The volume per atom and density of the 11 crystals that contain hafnium in the following table are calculated values, obtained with PBE as implemented in the unnamed plane-wave code. Unlike the other columns, the mean atomic mass is derived from the formula rather than calculated.

| crystal | structure | mean atomic mass (u) | volume per atom (Å³) | density (g/cm³) |
|---|---|---|---|---|
| HfAl2N3 | P6_3/mmc | 45.75 | 10.0 | 7.6 |
| HfPt2 | P6/mmm | 189.55 | 17.4 | 18.1 |
| HfTa4F | I4/mmm | 153.55 | 21.1 | 12.1 |
| HfB10 | P4/mmm | 26.05 | 9.6 | 4.5 |
| Hf4O7 | R3m | 75.09 | 12.1 | 10.3 |
| LuHfF | P-6m2 | 124.15 | 24.4 | 8.4 |
| HfW | P4/mmm | 181.17 | 18.8 | 16.0 |
| HfO2 | P6/mmm | 70.16 | 10.1 | 11.5 |
| HfB | Immm | 94.65 | 14.8 | 10.6 |
| Hf2NbF | I4/mmm | 117.22 | 19.8 | 9.8 |
| HfC | P1 | 95.25 | 14.9 | 10.6 |

At one end of the range stands LuHfF, whose volume per atom of 24.4 Å³ is the largest in the table, and at the other end HfB10, with 9.6 Å³. There is a general tendency for the mean atomic mass to be higher in crystals whose volume per atom is larger. LuHfF and HfPt2 go against this: LuHfF has the larger volume per atom of the two (24.4 Å³ against 17.4 Å³), yet its mean atomic mass is lower (124.15 u against 189.55 u). A mean volume per atom of 21.8 Å³ is found for the 3 crystals that contain fluorine, against 13.5 Å³ for all other entries.